Crystals of space group Cm and their band gaps

We calculate the band gaps of 11 crystals of space group Cm with HSE06@PBE in GPAW 26.7.0, and the following table reports the results. A relaxation with PBEsol precedes these calculations and fixes the crystal structures. The column of mean atomic masses follows from the formulas and owes nothing to the calculations.

\begin{tabular}{lrr}
\hline
crystal & mean atomic mass (u) & band gap (eV) \\
\hline
ZnCdTeSe & 96.09 & 0.965 \\
Cd6Te3SeS2 & 100.03 & 1.245 \\
RbKY2Cd2As4 & 82.69 & 1.384 \\
Cs3RbSe6 & 95.80 & 1.404 \\
Cd4Se3S & 89.83 & 1.536 \\
Al3Ga2InAs5P & 61.73 & 1.777 \\
Al2Ga3InN6 & 38.50 & 2.999 \\
Zn4Be2Se3S3 & 51.05 & 3.333 \\
MgSiO3 & 20.08 & 3.610 \\
W3Ge2SnO15 & 50.26 & 3.840 \\
Li3AlGaInO6 & 27.36 & 4.994 \\
\hline
\end{tabular}

Li3AlGaInO6 shows the largest band gap in the table (4.994 eV), while ZnCdTeSe shows the smallest (0.965 eV). Crystals with a higher mean atomic mass mostly have a smaller band gap. Compare Cd6Te3SeS2 with ZnCdTeSe. The mean atomic mass of Cd6Te3SeS2 is higher (100.03 u against 96.09 u), while its band gap is larger (1.245 eV against 0.965 eV). Averaged over the 3 crystals that contain oxygen, the band gap is 4.148 eV. For the rest of the table it is 1.830 eV.